# The density, volume per atom and minimum optical phonon frequency of crystals of four elements

Listed below are 8 crystals of four elements together with their density, volume per atom and minimum optical phonon frequency, as calculated in UPET at the PET-MAD-S 1.6+D3(BJ) level.

| crystal | structure | density (g/cm³) | volume per atom (Å³) | min. optical phonon at Γ (cm⁻¹) |
|---|---|---|---|---|
| Ba2HfPbO6 | P4/mmm | 8.34 | 15.061 | 81.35 |
| Sr2TaInN4 | C2/m | 7.89 | 13.871 | -170.27 |
| CuAuIBr | P3m1 | 7.48 | 25.931 | -72.06 |
| Bi2Sb2Te3Se3 | C2/m | 6.90 | 30.811 | 42.90 |
| Y2Sc3In2N7 | Imm2 | 6.06 | 12.540 | 92.87 |
| ZnInAsSe | R3m | 5.46 | 25.381 | 48.94 |
| Cd6TeSe2S3 | Cm | 5.31 | 27.506 | 25.85 |
| InB7P4N4 | Pmm2 | 3.01 | 12.771 | -46.83 |

The highest minimum optical phonon frequency in the table belongs to Y2Sc3In2N7, at 92.87 cm⁻¹, and the lowest to Sr2TaInN4, at -170.27 cm⁻¹. In this table there is no clear relation between the minimum optical phonon frequency and the volume per atom.

A word on the signs in the table: any negative frequency should be read as imaginary, which tells us the structure is unstable in this form.